## Tin-doped crystals: change in volume per atom, substitution energy and distance to the site's neighbours

The table below lists the change in volume per atom, substitution energy and distance to the site's neighbours of 10 tin-doped crystals, all calculated with PBE in VASP 6.6.1.

```json
[
  {"crystal": "Ti2Ga", "crystal structure": "P6_3/mmc", "defect": "Sn-doped, cell of 36 atoms", "change in volume (%)": 1.20, "substitution energy (eV)": 0.295, "mean distance to neighbours (Å)": 2.883},
  {"crystal": "AlPt3", "crystal structure": "I4/mcm", "defect": "Sn-doped, cell of 32 atoms", "change in volume (%)": 1.37, "substitution energy (eV)": 1.480, "mean distance to neighbours (Å)": 2.843},
  {"crystal": "Li2VAlO4", "crystal structure": "P2/m", "defect": "Sn-doped, cell of 32 atoms", "change in volume (%)": 4.83, "substitution energy (eV)": 5.212, "mean distance to neighbours (Å)": 2.091},
  {"crystal": "GaInN2", "crystal structure": "P3m1", "defect": "Sn-doped, cell of 36 atoms", "change in volume (%)": 2.20, "substitution energy (eV)": 1.356, "mean distance to neighbours (Å)": 2.138},
  {"crystal": "Al2GaP3", "crystal structure": "Cm", "defect": "Sn-doped, cell of 24 atoms", "change in volume (%)": 2.45, "substitution energy (eV)": 1.992, "mean distance to neighbours (Å)": 2.570},
  {"crystal": "MgZnO2", "crystal structure": "P-4m2", "defect": "Sn-doped, cell of 32 atoms", "change in volume (%)": 3.33, "substitution energy (eV)": 1.607, "mean distance to neighbours (Å)": 2.237},
  {"crystal": "YPtSb", "crystal structure": "half-Heusler", "defect": "Sn-doped, cell of 24 atoms", "change in volume (%)": 0.29, "substitution energy (eV)": 0.377, "mean distance to neighbours (Å)": 2.858},
  {"crystal": "GaInCu2Se4", "crystal structure": "I-4", "defect": "Sn-doped, cell of 32 atoms", "change in volume (%)": 2.20, "substitution energy (eV)": 1.111, "mean distance to neighbours (Å)": 2.735},
  {"crystal": "InAg3", "crystal structure": "Cu3Au type", "defect": "Sn-doped, cell of 32 atoms", "change in volume (%)": 0.55, "substitution energy (eV)": 0.157, "mean distance to neighbours (Å)": 3.011},
  {"crystal": "ScIn3O6", "crystal structure": "R3", "defect": "Sn-doped, cell of 30 atoms", "change in volume (%)": 0.79, "substitution energy (eV)": 0.803, "mean distance to neighbours (Å)": 2.145}
]
```

The substitution energy ranges from 0.157 eV for Sn-doped InAg3 up to 5.212 eV for Sn-doped Li2VAlO4. If we order the crystals by substitution energy, the change in volume per atom mostly increases along the list as well. Not every pair follows this. Although Sn-doped AlPt3 has a higher substitution energy than Sn-doped GaInCu2Se4 (1.480 eV against 1.111 eV), its change in volume per atom is smaller (1.37 % against 2.20 %). A mean substitution energy of 2.895 eV is found for the 3 crystals that contain aluminium, and one of 0.815 eV for the rest.